I ran PBE calculations in VASP on 9 point defects in crystals that contain antimony, and the table below collects their density of states near the Fermi level and change in volume per atom.

| crystal | crystal structure | defect | DOS within 0.4 eV of the Fermi level (states/eV per atom) | change in volume (%) |
|---|---|---|---|---|
| Sb | R-3m | In-doped, cell of 32 atoms | 0.25 | -0.9 |
| PtSb2 | Pa-3 | 6.25% Bi | 0.21 | 0.9 |
| Ga5Sb4P | R3m | 6.67% Ge | 0.12 | 0.9 |
| AlInSbN | R3m | Ge-doped, cell of 28 atoms | 0.24 | -2.3 |
| CaZn2Sb2 | P-3m1 | Ag-doped, cell of 30 atoms | 0.14 | -1.6 |
| Ag3Sb | Pmmn | 25% Si, +1% biaxial strain in the (010) plane | 0.28 | -1.9 |
| Mg2CuAgSb2 | R3m | Cd-doped, cell of 24 atoms | 0.19 | 4.0 |
| CdAgSb | half-Heusler | S-doped, cell of 24 atoms | 0.33 | -1.2 |
| Hf2CuSb3 | P-4m2 | Pb-doped, cell of 24 atoms | 0.49 | 2.9 |

There is no evident trend connecting the density of states near the Fermi level with the change in volume per atom in these data. I find the highest density of states near the Fermi level for Pb-doped Hf2CuSb3 (0.49 states/eV per atom) and the lowest for Ga5Sb4P with 6.67% Ge (0.12 states/eV per atom).